The table holds 10 crystals of space group Fm-3m. It lists their density, mean nearest-neighbour distance and minimum direct gap. VASP 6.6.1 was used to compute these with AM05. The column for mean atomic mass needs no calculation. It follows directly from the formula.

```
crystal    density (g/cm³)  mean nearest-neighbour distance (Å)  mean atomic mass (u)  minimum direct gap (eV)
Cs2YAgCl6            3.670                               2.8630                    68                    4.204
Ba2TaBiO6            7.973                               2.2283                    76                    2.542
Sr2TaInO6            6.888                               2.1697                    57                    4.264
ScPb2SbO6            8.512                               2.1619                    68                    2.728
HfTiPb2O6            9.504                               2.1400                    74                    2.515
HfTiSn2O6            7.287                               2.1329                    56                    1.762
Sr2MgWO6             6.420                               2.1064                    48                    2.942
PbAsO3               8.843                               2.0810                    66                    1.191
SnAsO3               6.583                               2.0710                    48                    1.011
GeAsO3               5.627                               2.0384                    39                    0.809
```

Of all crystals here, Cs2YAgCl6 has the largest mean nearest-neighbour distance. Its value is 2.8630 Å. The smallest mean nearest-neighbour distance is that of GeAsO3, at 2.0384 Å. Crystals with a larger minimum direct gap mostly have a larger mean nearest-neighbour distance as well. This is a tendency, not a strict rule. An exception: Sr2MgWO6 has a minimum direct gap of 2.942 eV, above the 2.542 eV of Ba2TaBiO6. Its mean nearest-neighbour distance, 2.1064 Å, is smaller than the 2.2283 Å of Ba2TaBiO6. The minimum direct gap hardly differs between Cs2YAgCl6 and Sr2TaInO6. It is 4.204 eV and 4.264 eV. The mean nearest-neighbour distance is clearly different, at 2.8630 Å and 2.1697 Å. The series GeAsO3 2.0384 Å, SnAsO3 2.0710 Å, PbAsO3 2.0810 Å replaces one element by the next in its group. Each step raises the mean nearest-neighbour distance.